For 17 sheets that contain sulfur, the layer spacing, energy above the bulk and ionisation energy were calculated with rev-vdW-DF2, using VASP. The results are collected in the table that follows.

| crystal | form | layer spacing (Å) | energy above the bulk (J/m²) | ionisation energy (eV) |
|---|---|---|---|---|
| Pt2SnS6 | 2 layers | 5.565 | 0.3 | 6.254 |
| SnS2 | 2 layers | 5.876 | 0.3 | 6.897 |
| ZnPS3 | 2 layers | 6.446 | 0.3 | 6.205 |
| ZrSnS4 | 2 layers | 5.878 | 0.3 | 6.688 |
| PtSnS4 | 2 layers | 5.569 | 0.3 | 6.192 |
| Hf2SnS6 | 2 layers | 5.897 | 0.3 | 6.697 |
| Ge2Sb2S5 | 2 layers | 15.471 | 0.3 | 5.567 |
| WS3 | 2 layers | 5.726 | 0.3 | 5.928 |
| HfSeS | 3 layers | 6.047 | 0.3 | 5.909 |
| ZrS2 | 3 layers | 5.822 | 0.3 | 6.545 |
| As2S3 | 2 layers | 4.788 | 0.4 | 5.918 |
| WS2 | 3 layers | 6.216 | 0.4 | 5.429 |
| MnPtS4 | 2 layers | 5.335 | 0.4 | 5.927 |
| PtS2 | 3 layers | 4.924 | 0.4 | 5.752 |
| PdS2 | 2 layers | 3.709 | 0.4 | 5.385 |
| Sb2S2O | 2 layers | 5.330 | 0.4 | 5.414 |
| SnS | 2 layers | 5.649 | 0.5 | 4.612 |

The ionisation energy ranges from 4.612 eV for SnS to 6.897 eV for SnS2. The table points to an inverse tendency: the ionisation energy mostly declines as the energy above the bulk grows. The trend fails for MnPtS4 against Ge2Sb2S5: MnPtS4 leads in energy above the bulk (0.4 J/m² against 0.3 J/m²), but its ionisation energy is higher (5.927 eV against 5.567 eV).